For 6 bismuth vacancies in crystals that contain bismuth we computed the outward shift of the neighbours and maximum shift of a host atom at the SevenNet-l3i5 level in SevenNet 0.13.0. The results are given in the following table.

```
crystal    crystal structure                                      defect  mean outward shift of neighbours (Å)  max. shift of a host atom (Å)
CoSnBi2O6                 R3  Bi vacancy (site 2 of 2), cell of 29 atoms                                   0.3                          0.865
KBiS2                   R-3m                Bi vacancy, cell of 27 atoms                                   0.2                          0.267
LuScBiSb                 R3m                Bi vacancy, cell of 27 atoms                                   0.2                          0.266
Na3Bi               P6_3/mmc                Bi vacancy, cell of 23 atoms                                   0.1                          0.258
Bi                      R-3m                Bi vacancy, cell of 31 atoms                                  -0.2                          0.248
CsBi2            cubic Laves                Bi vacancy, cell of 23 atoms                                   0.1                          0.180
```

On the whole, the maximum shift of a host atom goes up with the outward shift of the neighbours: where the outward shift of the neighbours is larger, the maximum shift of a host atom is mostly larger too. The trend does not hold for the Bi vacancy in CsBi2 and the Bi vacancy in Bi. The outward shift of the neighbours is 0.1 Å for the Bi vacancy in CsBi2 and -0.2 Å for the Bi vacancy in Bi, while the maximum shift of a host atom is 0.180 Å for the Bi vacancy in CsBi2, which is smaller than the 0.248 Å of the Bi vacancy in Bi.